For 14 crystals that contain lead, we calculated the effective hole mass and band gap with PBEsol, using VASP, and collect the results here.

| crystal | structure | hole mass (mₑ) | band gap (eV) |
|---|---|---|---|
| CaMo2PbO8 | I-4 | 1.85 | 2.633 |
| SiGe2PbO8 | Cmm2 | 1.45 | 0.760 |
| Cd3PbTe2Se2 | Cm | 0.51 | 0.784 |
| Cd4Pb2SeS5 | P3m1 | 1.16 | 0.922 |
| Ba3Ta2PbO9 | P-3m1 | 0.53 | 2.459 |
| CdPb2Cl6 | P-31m | 0.73 | 2.171 |
| Si2PbN4 | Cc | 1.18 | 0.889 |
| Zr2SnPb3O9 | P4mm | 0.78 | 2.261 |
| Cs3SnPb2Br9 | P-3m1 | 0.10 | 0.980 |
| CsPbI2Br | P4/mmm | 0.12 | 1.218 |
| LaTaPb2O6 | C2/m | 0.82 | 1.808 |
| BePb3SeS3 | R3m | 0.58 | 0.414 |
| Pb5TeS4 | I-4m2 | 0.57 | 0.384 |
| BaSrTiPbO6 | F-43m | 1.11 | 1.699 |

No clear link between band gap and effective hole mass appears in these data. The largest effective hole mass in the table belongs to CaMo2PbO8 (1.85 mₑ), the smallest to Cs3SnPb2Br9 (0.10 mₑ). The 6 crystals that contain oxygen have a mean effective hole mass of 1.09 mₑ, the others 0.62 mₑ.

Usually, PBEsol gives band gaps smaller than those measured.